### Computed values of longitudinal speed of sound and entropy at 298 K for crystals of space group P-43m

Calculations with PBEsol in VASP give the longitudinal speed of sound and entropy at 298 K listed below for 10 crystals of space group P-43m.

| crystal | longitudinal speed of sound (km/s) | entropy at 298 K (J/(K·mol of atoms)) |
|---|---|---|
| GeC7 | 12.894 | 5.62 |
| Al4AsP3 | 7.224 | 22.83 |
| SiC7 | 15.353 | 4.33 |
| ScB3N4 | 10.112 | 9.23 |
| YSc3Ni4Bi4 | 4.434 | 34.73 |
| Ta3NbRu4Sb4 | 5.144 | 31.70 |
| Hf4Ni4GeSn3 | 4.911 | 32.50 |
| Al4Sb3As | 4.897 | 32.00 |
| Al3GaSb4 | 4.517 | 34.64 |
| Nb4Fe4SbAs3 | 6.270 | 25.87 |

Of all crystals listed, SiC7 has the highest longitudinal speed of sound (15.353 km/s), while YSc3Ni4Bi4 has the lowest (4.434 km/s). On the whole, a higher longitudinal speed of sound goes together with a lower entropy at 298 K in this table. The tendency does not hold for every pair. For Hf4Ni4GeSn3, the longitudinal speed of sound is higher than for Al4Sb3As (4.911 km/s and 4.897 km/s), but the entropy at 298 K is higher (32.50 J/(K·mol of atoms) and 32.00 J/(K·mol of atoms)). Averaged over the 4 crystals that contain antimony, the longitudinal speed of sound is 5.207 km/s. For the remaining crystals the mean is 9.155 km/s.